### Longitudinal speed of sound and Young's modulus, crystals of space group P-6m2

7 crystals of space group P-6m2 with their longitudinal speed of sound and Young's modulus, calculated with PBEsol in GPAW.

| crystal | longitudinal speed of sound (km/s) | Young's modulus (GPa) |
|---|---|---|
| LaScO3 | 6.300 | 102.16 |
| Al2CuIr | 5.280 | 191.60 |
| LuZrHf2 | 3.778 | 132.14 |
| NaSn2AsBr2 | 3.201 | 35.81 |
| KSn2AsBr2 | 3.196 | 34.06 |
| RbSn2AsBr2 | 3.107 | 33.42 |
| CsSn2AsBr2 | 3.008 | 32.53 |

Young's modulus and longitudinal speed of sound tend to rise together in this table. Al2CuIr and LaScO3 go against this. Al2CuIr has the higher Young's modulus (191.60 GPa against 102.16 GPa) but a lower longitudinal speed of sound (5.280 km/s against 6.300 km/s). Longitudinal speed of sound ranges from 3.008 km/s for CsSn2AsBr2 to 6.300 km/s for LaScO3.